## Crystals of four elements, calculated density and mean nearest-neighbour distance

Calculations with PBE in Quantum ESPRESSO 7.5 gave the density and mean nearest-neighbour distance of 14 crystals of four elements, which are listed here. The column of mean atomic mass follows from composition alone.

| crystal | mean atomic mass (u) | density (g/cm³) | mean nearest-neighbour distance (Å) |
|---|---|---|---|
| InCd2Ag4Sn (R-3m) | 111.2 | 8.9 | 2.938 |
| Cd2Pb3Se2S3 (R3m) | 110.1 | 7.2 | 2.907 |
| Mg2Hg3SeS4 (R3m) | 85.8 | 5.5 | 2.534 |
| CsRbBrCl (P4/mmm) | 83.4 | 3.1 | 3.514 |
| ZrHfTi2Se8 (Pm) | 83.1 | 6.2 | 2.633 |
| Ta2NbMoC4 (R3m) | 74.8 | 11.3 | 2.217 |
| Mn9AgIr2N3 (P-3m1) | 68.6 | 9.3 | 2.123 |
| Y2Ni3AsCl (R3m) | 66.3 | 6.1 | 2.474 |
| Al4NiCu2Ir (Cmmm) | 60.7 | 7.7 | 2.558 |
| CsInSn2O6 (P4/mmm) | 58.1 | 6.9 | 2.204 |
| V3Co4MoSi4 (P-43m) | 49.7 | 6.1 | 2.356 |
| NaLaTi2S6 (Amm2) | 45.0 | 3.4 | 2.428 |
| Al5As2PN2 (R3m) | 34.4 | 3.3 | 2.141 |
| AlB2AsP2 (P3m1) | 30.9 | 3.3 | 2.044 |

Where the mean atomic mass is higher, the mean nearest-neighbour distance is usually larger as well. Mn9AgIr2N3 and NaLaTi2S6 run against this tendency: Mn9AgIr2N3 has the higher mean atomic mass (68.6 u against 45.0 u), yet its mean nearest-neighbour distance is smaller (2.123 Å against 2.428 Å). CsRbBrCl and ZrHfTi2Se8 match closely in mean atomic mass (83.4 u, 83.1 u) but not in mean nearest-neighbour distance (3.514 Å, 2.633 Å).